Point defects in crystals that contain copper: defect formation energy and maximum shift of a host atom

Listed are 16 point defects in crystals that contain copper with their defect formation energy and maximum shift of a host atom, as calculated with PBEsol in GPAW.

```
crystal     crystal structure                                      defect  defect formation energy (eV)  max. shift of a host atom (Å)
KCu3O2                   R-3m           Cu interstitial, cell of 25 atoms                         1.122                          2.185
AlCuS2                  I-42d                 S vacancy, cell of 31 atoms                         3.489                          0.541
SrTiCuH6                F-43m         Ti-on-Sr antisite, cell of 36 atoms                         1.325                          0.320
InCuSn2P4                 I-4         Sn-on-Cu antisite, cell of 32 atoms                         2.629                          0.298
Ga2Cu                  P4/mmm           Ga interstitial, cell of 25 atoms                         1.670                          0.204
Al4Cu                  I4/mmm            O interstitial, cell of 26 atoms                        -3.362                          0.163
GaCuTe2                 I-42d                Cu vacancy, cell of 31 atoms                         0.328                          0.153
LiCu3                  I4/mmm  Cu vacancy (site 2 of 2), cell of 31 atoms                         1.021                          0.139
InCuSe2                 I-42d                Cu vacancy, cell of 31 atoms                         0.436                          0.117
Ga2Cu2SeS3                 C2         Cu-on-Ga antisite, cell of 32 atoms                         1.316                          0.098
Al4CoCu                P4/mmm         Al-on-Cu antisite, cell of 24 atoms                         1.073                          0.095
AlCuAg                   P3m1         Ag-on-Al antisite, cell of 27 atoms                         0.355                          0.086
TiAl2Cu                P4/mmm                Cu vacancy, cell of 31 atoms                         0.512                          0.069
ZrCuSiP                P4/nmm                Zr vacancy, cell of 31 atoms                         4.844                          0.068
NbCu2             cubic Laves                Nb vacancy, cell of 23 atoms                         2.053                          0.067
CuSe2                    Pa-3                Cu vacancy, cell of 23 atoms                         0.538                          0.054
```

The defect formation energy and the maximum shift of a host atom show no clear relation in this table. The defect formation energy ranges from -3.362 eV for the O interstitial in Al4Cu to 4.844 eV for the Zr vacancy in ZrCuSiP.

The defects carry no charge, and atoms added or removed are taken from or given to the pure elements.